Computed mean nearest-neighbour distance and surface energy of some films with (110) faces that contain arsenic

Using SevenNet, the mean nearest-neighbour distance and surface energy of 14 films with (110) faces that contain arsenic were calculated with SevenNet-0. The results are set out in the table below.

| crystal | crystal structure | film | mean nearest-neighbour distance (Å) | surface energy (J/m²) |
|---|---|---|---|---|
| Cd2As2O7(110) | C2/m | 16.4 Å | 1.82 | 0.391 |
| AlBAs2(110) | C2/m | 10.5 Å | 2.09 | 0.676 |
| MnNiAs(110) | half-Heusler | 4.0 Å | 2.41 | 1.182 |
| TiRhAs(110) | half-Heusler | 8.2 Å | 2.44 | 1.076 |
| AlAs(110) | zinc blende | 10.1 Å | 2.45 | 0.593 |
| MgGeAs2(110) | I-42d | 4.2 Å | 2.49 | 0.437 |
| LiRh2As(110) | Heusler | 6.2 Å | 2.52 | 1.118 |
| BiAsSe(110) | Pnma | 3.5 Å | 2.57 | 0.189 |
| NbAs(110) | I4_1md | 8.5 Å | 2.58 | 1.316 |
| ScTaGa2As2(110) | F222 | 4.4 Å | 2.61 | 0.537 |
| MgSnAs2(110) | I-42d | 10.8 Å | 2.62 | 0.481 |
| In3As2P(110) | C222_1 | 11.4 Å | 2.62 | 0.590 |
| InAs(110) | zinc blende | 6.6 Å | 2.66 | 0.404 |
| LaAs(110) | rock salt | 10.9 Å | 3.02 | 1.035 |

Of all the crystals listed, LaAs(110) has the largest mean nearest-neighbour distance (3.02 Å) and Cd2As2O7(110) the smallest (1.82 Å). There is no obvious connection here between mean nearest-neighbour distance and surface energy. NbAs(110) and ScTaGa2As2(110) have nearly the same mean nearest-neighbour distance (2.58 Å and 2.61 Å), but clearly different surface energy (1.316 J/m² and 0.537 J/m²).